### Films that contain lithium: calculated mean nearest-neighbour distance, surface energy and minimum direct gap

We have now completed PBEsol calculations in GPAW for 8 films that contain lithium, and the table below gives the resulting mean nearest-neighbour distance, surface energy and minimum direct gap for each of them.

```
crystal          crystal structure    film  mean nearest-neighbour distance (Å)  surface energy (J/m²)  minimum direct gap (eV)
Li3ICl2(100)                I4/mmm  11.6 Å                               2.5153                    0.2                     3.23
LiGaSeS(100)                Pmn2_1   3.9 Å                               2.3473                    0.3                     2.56
CsLiS(11-20)              P6_3/mmc   4.3 Å                               2.5923                    0.3                     2.02
NaLiGa2Te4(100)                I-4  10.1 Å                               2.6472                    0.4                     1.57
Li4BrCl3(010)                 C2/m   9.1 Å                               2.4548                    0.4                     4.72
LiAlBr4(100)                  Cmmm  12.6 Å                               2.4586                    0.5                     0.55
NaLi5P2(11-20)                P3m1   8.6 Å                               2.5025                    0.7                     0.99
LiNbS2(10-10)             P6_3/mmc   5.8 Å                               2.4297                    1.5                     0.28
```

Looking across the table, the minimum direct gap and the surface energy mostly move in opposite directions, so that a larger minimum direct gap usually comes with a lower surface energy. This tendency does not hold everywhere. Li4BrCl3(010) has a larger minimum direct gap than LiGaSeS(100) (4.72 eV against 2.56 eV), yet its surface energy of 0.4 J/m² is higher than the 0.3 J/m² of LiGaSeS(100). Of all the entries, Li4BrCl3(010) shows the largest minimum direct gap, namely 4.72 eV, and LiNbS2(10-10) the smallest, namely 0.28 eV.